## Change in volume per atom, distance to the site's neighbours and maximum gap near the Fermi level for point defects in crystals that contain oxygen

This table holds 6 point defects in crystals that contain oxygen. Its columns give the change in volume per atom, distance to the site's neighbours and maximum gap near the Fermi level. All values came from SCAN+rVV10 calculations in VASP 6.6.1.

```
crystal,crystal structure,defect,change in volume (%),mean distance to neighbours (Å),max. gap near the Fermi level (eV)
SnO2,P4_2/mnm,"Ge-doped, cell of 24 atoms",6.3,2.30,1.327
AlAgO2,P6_3/mmc,6.25% S,4.2,2.24,1.853
MgMoO4,P2/c,"Ag-doped, cell of 24 atoms",3.3,2.20,1.239
WO3,P6/mmm,11.1% Ag,-0.1,1.95,0.256
SrBi2O4,C2/m,"Cd-doped, cell of 28 atoms",-1.7,2.21,1.499
Pb3O4,Pbam,"Al-doped, cell of 28 atoms",-4.9,1.99,0.880
```

The maximum gap near the Fermi level was largest for AlAgO2 with 6.25% S (1.853 eV) and smallest for WO3 with 11.1% Ag (0.256 eV). We saw a tendency in the table. Where the maximum gap near the Fermi level was larger, the distance to the site's neighbours was mostly larger too. Compare AlAgO2 with 6.25% S with Ge-doped SnO2. The maximum gap near the Fermi level of AlAgO2 with 6.25% S was 1.853 eV, that of Ge-doped SnO2 was 1.327 eV. The distance to the site's neighbours came to 2.24 Å and 2.30 Å. So the distance to the site's neighbours of AlAgO2 with 6.25% S was smaller, against the tendency.